Crystals with the zinc-blende structure compared by band gaps

The table below gives the band gaps of 14 crystals with the zinc-blende structure, calculated with revPBE in GPAW. Keep in mind that the structures were not relaxed with the same method: the relaxation was done with PBEsol. Unlike the other columns, the mean atomic mass needs no calculation, since the formula alone fixes it.

| crystal | mean atomic mass (u) | band gap (eV) |
|---|---|---|
| GaBi | 139.4 | 0.000 |
| InTe | 121.2 | 0.000 |
| InSb | 118.3 | 0.000 |
| LuS | 103.5 | 0.000 |
| GaSb | 95.7 | 0.170 |
| CdSe | 95.7 | 0.742 |
| GeSn | 95.7 | 0.000 |
| InP | 72.9 | 0.817 |
| ZnSe | 72.2 | 1.496 |
| SiGe | 50.4 | 0.598 |
| GaP | 50.3 | 1.720 |
| BAs | 42.9 | 1.279 |
| FeSi | 42.0 | 0.000 |
| AlN | 20.5 | 3.328 |

Compare band gap and mean atomic mass and you find that the larger the band gap, the lower the mean atomic mass, in most but not all cases. A counterexample is CdSe, which has a larger band gap than FeSi (0.742 eV against 0.000 eV) and still a mean atomic mass that is higher (95.7 u against 42.0 u).